Calculated values of the volume per atom and density are reported for 10 crystals that contain sulfur. All calculations were performed with VASP at the rev-vdW-DF2 level.

```
crystal            volume per atom (Å³)  density (g/cm³)
InBiS3 (R3m)                       24.3            5.752
Si2Ge2Se7S (Cm)                    22.0            4.938
WTeS (R3m)                         21.4            8.883
BiSBr (Pnma)                       27.3            6.496
NbWSe2S2 (Pm)                      19.9            6.934
ZrReSe2S2 (P-6m2)                  21.3            6.498
TaNbS4 (P1)                        19.3            5.775
TaW2SnS8 (P-6m2)                   19.3            6.609
CuS (zinc blende)                  17.4            4.556
GeS2 (P3_121)                      22.8            3.314
```

A clear connection between volume per atom and density cannot be established from these data. The mean atomic mass, in u, is divided by the volume per atom, in Å³, to give the density, which is converted to g/cm³ by multiplication by 1.6605. For the 3 crystals that contain tungsten, the density averages 7.475 g/cm³, against 5.333 g/cm³ for all other entries. Similar volumes per atom are obtained for WTeS and ZrReSe2S2 (21.4 Å³ against 21.3 Å³), whereas their densities are clearly distinct (8.883 g/cm³ against 6.498 g/cm³).